Computed outward shift of the neighbours and defect formation energy for point defects in crystals that contain rhodium

For 9 point defects in crystals that contain rhodium, the outward shift of the neighbours and defect formation energy were calculated with PBE using VASP, and the results are collected in the table below.

```
crystal	crystal structure	defect	mean outward shift of neighbours (Å)	defect formation energy (eV)
RhF3	R-3c	Rh vacancy, cell of 31 atoms	0.101	3.398
LiAl2Rh	I4/mmm	Rh vacancy, +2% biaxial strain in the (001) plane, cell of 31 atoms	0.042	3.152
Zr2Rh3Mo	R-3m	Zr vacancy, cell of 23 atoms	-0.042	2.980
Li2ZrRh4Bi	R-3m	Li-on-Zr antisite, cell of 32 atoms	-0.020	2.583
Rh2P	antifluorite	Rh-on-P antisite, cell of 24 atoms	0.110	2.578
Ti2Al2RhRu3	I-4m2	Ru-on-Rh antisite, cell of 32 atoms	-0.020	0.820
Al2Rh	P4/mmm	Rh vacancy, cell of 23 atoms	-0.033	0.716
Al3CoPtRh	P4mm	Rh-on-Pt antisite, cell of 24 atoms	-0.012	-0.321
Al2CuRh	P4/mmm	Rh-on-Cu antisite, cell of 32 atoms	0.001	-1.723
```

There is no evident relation in this table between the outward shift of the neighbours of a crystal and its defect formation energy. The defect energies refer to neutral defects, with atoms exchanged with the pure elements.